This table gives calculated values of the band gap and effective electron mass for 6 crystals that contain lithium. The calculations used rSCAN as implemented in VASP. The calculations start from structures that had already been relaxed with PBE. The column for mean atomic mass is derived from the formula rather than from the calculations.

| crystal | mean atomic mass (u) | band gap (eV) | electron mass (mₑ) |
|---|---|---|---|
| Li4GeS4 (Cmcm) | 25.40 | 2.37 | 0.663 |
| Li2PtP2O7 (Imma) | 31.91 | 1.35 | 3.177 |
| LiCuCl2 (P4/mmm) | 35.35 | 0.98 | 0.318 |
| Li4GeS3O (Cmc2_1) | 23.62 | 2.18 | 0.792 |
| Li4GeS2O2 (Cmcm) | 21.83 | 2.28 | 0.734 |
| Li8Ge2SO7 (Pm) | 19.16 | 3.34 | 0.573 |

Crystals with a higher mean atomic mass tend to have a smaller band gap. One counterexample is Li4GeS4, whose mean atomic mass of 25.40 u is higher than that of Li4GeS3O (23.62 u), although its band gap, 2.37 eV, is larger than the 2.18 eV of Li4GeS3O. Of the crystals in the table, Li8Ge2SO7 has the largest band gap at 3.34 eV, and LiCuCl2 has the smallest, at 0.98 eV.